## Net spin moment per atom and band gap of crystals that contain carbon

For 6 crystals that contain carbon, net spin moment per atom and band gap were calculated with rVV10 using VASP 6.6.1. The results are tabulated below. The mean atomic mass column follows directly from each formula and was not calculated.

| crystal | structure | mean atomic mass (u) | net moment per atom (μB) | band gap (eV) |
|---|---|---|---|---|
| FeC2S2N2 | P-1 | 24.6 | 0.000 | 0.335 |
| CuH12C4N20Cl2 | P4nc | 12.2 | 0.026 | 0.706 |
| TiSi3SnC3 | P3m1 | 35.9 | 0.038 | 0.000 |
| CuH12C4I2N20 | P4nc | 16.9 | 0.026 | 0.323 |
| CoC2S2N2 | C2/m | 25.0 | 0.143 | 0.000 |
| CuH12C4N20F2 | P4nc | 11.3 | 0.026 | 0.901 |

The net spin moment per atom ranges from 0.000 μB for FeC2S2N2 to 0.143 μB for CoC2S2N2. A larger net spin moment per atom generally goes with a smaller band gap in this set. CuH12C4N20F2 departs from this. Its net spin moment per atom is larger than that of FeC2S2N2 (0.026 μB against 0.000 μB), yet its band gap is larger (0.901 eV against 0.335 eV). Some of these crystals exist only on paper, and calculations of this kind cannot show which of them can be made.